**The outward shift of the neighbours, defect formation energy and maximum shift of a host atom of phosphorus vacancies**

We calculated the outward shift of the neighbours, defect formation energy and maximum shift of a host atom of 10 phosphorus vacancies using PBE as implemented in Quantum ESPRESSO. The table below collects the values.

```
crystal,crystal structure,defect,mean outward shift of neighbours (Å),defect formation energy (eV),max. shift of a host atom (Å)
In4SbAs2P,R3m,"P vacancy, cell of 31 atoms",-0.29,1.62,1.24
SrIn2P2,P6_3/mmc,"P vacancy, cell of 29 atoms",-0.27,2.22,0.27
In5SbP4,R3m,"P vacancy (site 1 of 4), cell of 29 atoms",-0.26,2.31,0.38
In2AsP,P-4m2,"P vacancy, cell of 31 atoms",-0.21,2.52,0.23
GaAlP2,P-4m2,"P vacancy, cell of 31 atoms",-0.19,3.84,0.26
GaInP2,P-4m2,"P vacancy, cell of 31 atoms",-0.15,2.68,0.48
Ga2PN,P3m1,"P vacancy (site 2 of 3), cell of 35 atoms",-0.09,1.53,0.44
B4PN3,P-43m,"P vacancy, cell of 63 atoms",-0.06,3.42,0.07
ScRuP,P-62m,"P vacancy (next to 3 Ru and 6 Sc), cell of 26 atoms",0.00,4.48,0.19
CuP2,P2_1/c,"P vacancy (5-fold site), cell of 23 atoms",0.20,2.06,0.64
```

Crystals with a higher defect formation energy mostly had a smaller maximum shift of a host atom. Not every pair followed this tendency. The P vacancy in GaInP2 had the higher defect formation energy (2.68 eV against 2.22 eV for the P vacancy in SrIn2P2), yet its maximum shift of a host atom was larger: 0.48 Å against 0.27 Å. At one end of the range was the P vacancy in ScRuP, with a defect formation energy of 4.48 eV. At the other was the P vacancy in Ga2PN, with 1.53 eV.